Calculated volume per atom and maximum zone-centre phonon frequency without LO shift of 12 crystals that contain tellurium are collected in the table. All values were obtained with LDA in SIESTA 5.4.2.

| crystal | structure | volume per atom (Å³) | max. phonon at Γ, no LO shift (cm⁻¹) |
|---|---|---|---|
| ReTeS | R3m | 19.7 | 384.72 |
| Zr3Te2S | R32 | 21.2 | 264.52 |
| MoTeSe | P-6m2 | 21.9 | 335.70 |
| Na2Au2TeSe | P4mm | 22.0 | 191.00 |
| Ca3TeC | Pm-3m | 23.4 | 372.53 |
| SiPbTeC | R3m | 25.9 | 919.36 |
| Al2GeTe4 | R-3m | 26.5 | 285.58 |
| ZnHgTeSe | Pmm2 | 28.2 | 201.69 |
| SnPb4Te3S2 | C2/m | 29.4 | 190.79 |
| HgTe | P6_422 | 30.3 | 168.84 |
| HgZnTe2 | P-4m2 | 30.7 | 182.89 |
| CdHgTeSe | Pmm2 | 31.0 | 186.65 |

The maximum zone-centre phonon frequency without LO shift mostly decreases as the volume per atom increases. Compared with Zr3Te2S, SiPbTeC has a larger volume per atom (25.9 Å³ against 21.2 Å³) but a higher maximum zone-centre phonon frequency without LO shift (919.36 cm⁻¹ against 264.52 cm⁻¹), contrary to the trend. Whether each of these crystals can be synthesised is not established by such calculations. Some of them exist only on paper.